### Calculated electron affinity, ionisation energy and band gap for films with (100) faces

The table below holds calculated values of electron affinity, ionisation energy and band gap for 14 films with (100) faces. All of them come from HSE06@PBE runs in GPAW. The structures come from a prior relaxation with PBE.

```
crystal          crystal structure                   film  electron affinity (eV)  ionisation energy (eV)  band gap (eV)
Na2HgO2(100)                I4/mmm                  6.9 Å                    2.10                    4.53            2.4
KMgAs(100)                  P4/nmm                  9.2 Å                    2.41                    3.92            1.5
MgSiO3(100)                   C2/m                 12.6 Å                    2.78                    9.10            6.3
GaAlN2(100)                 Pmn2_1                  9.5 Å                    3.17                    6.77            3.6
Zn3SO2(100)                   Imm2                  3.5 Å                    3.46                    7.53            4.1
ZrGeO4(100)                  I-4m2                  5.8 Å                    3.54                    7.67            4.1
SiO2(100)                   rutile                  6.3 Å                    3.62                   10.09            6.5
GaIn2P3(100)                 I-4m2                  8.2 Å                    3.71                    5.61            1.9
AlGaO3(100)                   C2/m                 20.9 Å                    3.86                    8.13            4.3
GaInP2(100)                 Pmn2_1                  6.1 Å                    4.12                    5.95            1.8
CdSO4(100)                  Pmn2_1                 13.1 Å                    4.37                    9.00            4.6
MgBe2Pb2S5(100)               C2/m                  6.4 Å                    4.51                    5.82            1.3
ZnO(100)                  P4_2/mnm                 11.2 Å                    4.59                    7.24            2.7
Zr3S2O4(100)                     –  7 Å, S at the surface                    4.59                    7.20            2.6
```

The band gap ranges from 1.3 eV for MgBe2Pb2S5(100) to 6.5 eV for SiO2(100). The table shows a tendency for the band gap to increase with the ionisation energy. GaInP2(100) and Na2HgO2(100) go against this tendency: GaInP2(100) has the higher ionisation energy (5.95 eV against 4.53 eV), yet its band gap is smaller (1.8 eV against 2.4 eV). We split the table: the 9 crystals that contain oxygen average 4.2 eV in band gap, the others 2.0 eV.